### Computed change in volume per atom, distance to the site's neighbours and substitution energy of mercury-doped crystals

We calculated the change in volume per atom, distance to the site's neighbours and substitution energy of 9 mercury-doped crystals with PET-OMat-S, using UPET 0.3.1, and the results are collected in the table.

```
crystal   crystal structure                                                                 defect  change in volume (%)  mean distance to neighbours (Å)  substitution energy (eV)
NaZrAl4                  Pm                                             Hg-doped, cell of 24 atoms                   1.3                           3.1035                     0.219
Ti2NbAl9               C2/m                                             Hg-doped, cell of 24 atoms                   2.1                           2.8916                     1.382
CdTe            zinc blende                                             Hg-doped, cell of 32 atoms                   0.1                           2.8803                     0.632
Al2GaSb3               P3m1                                             Hg-doped, cell of 24 atoms                   1.3                           2.7948                     0.842
GaAlSb2                  Cm  Hg-doped, −1.5% biaxial strain in the (11-20) plane, cell of 32 atoms                   0.6                           2.7767                     0.802
Al3Sb2As               P3m1                                             Hg-doped, cell of 24 atoms                   1.2                           2.7496                     1.139
Al2Ru                  Fddd                                             Hg-doped, cell of 24 atoms                   2.2                           2.7464                     2.260
CdSe               wurtzite                                             Hg-doped, cell of 36 atoms                   0.2                           2.7111                     0.890
Y2ScInN4              I-4m2                                             Hg-doped, cell of 32 atoms                   0.8                           2.4957                     2.563
```

Of all the crystals listed, Hg-doped NaZrAl4 has the largest distance to the site's neighbours (3.1035 Å) and Hg-doped Y2ScInN4 the smallest (2.4957 Å). As a rule, though not a strict one, the crystals with a larger distance to the site's neighbours are those with a lower substitution energy. Hg-doped Ti2NbAl9 does not fit this tendency: its distance to the site's neighbours is larger than that of Hg-doped GaAlSb2 (2.8916 Å against 2.7767 Å), yet its substitution energy is higher (1.382 eV against 0.802 eV). By distance to the site's neighbours alone, Hg-doped Al3Sb2As (2.7496 Å) and Hg-doped Al2Ru (2.7464 Å) are hard to tell apart. Their substitution energies, 1.139 eV and 2.260 eV, are clearly different.

We treat the defects as neutral, with energies for atoms exchanged with the pure elements.